The table below covers 11 point defects in crystals that contain silver. Its columns give the distance to the site's neighbours and change in volume per atom. None of these values was measured. They come from PBEsol calculations in VASP 6.6.1.

| crystal | crystal structure | defect | mean distance to neighbours (Å) | change in volume (%) |
|---|---|---|---|---|
| Ag5IO6 | R-3c | Cu-doped, cell of 24 atoms | 2.607 | 0.54 |
| LiAg3I4 | P-43m | Pd-doped, cell of 32 atoms | 2.679 | -0.78 |
| AlAgTe2 | Pm | 25% Cd | 2.889 | 1.25 |
| Cs2InAgCl6 | Fm-3m | Ga-doped, cell of 40 atoms | 2.397 | -1.49 |
| CrAgSe2 | R3m | Rb-doped, cell of 28 atoms | 3.014 | 3.99 |
| Ag | P6_3/mmc | 6.25% Au | 2.869 | 0.06 |
| Cd3Ag3Sn2 | Pmm2 | 12.5% Ga | 3.003 | -1.95 |
| Sc2AgGeN4 | P-6m2 | Mo-doped, cell of 32 atoms | 1.998 | 0.46 |
| AlCu2Ag | Pm | 12.5% Au | 2.716 | 0.04 |
| CaAgP | P-62m | Zn-doped, cell of 27 atoms | 2.971 | -0.19 |
| Cs2AgBiBr6 | Fm-3m | K-doped, cell of 40 atoms | 2.906 | 3.72 |

The change in volume per atom spans a range from -1.95 % for Cd3Ag3Sn2 with 12.5% Ga to 3.99 % for Rb-doped CrAgSe2. There is no clear link between the change in volume per atom and the distance to the site's neighbours here.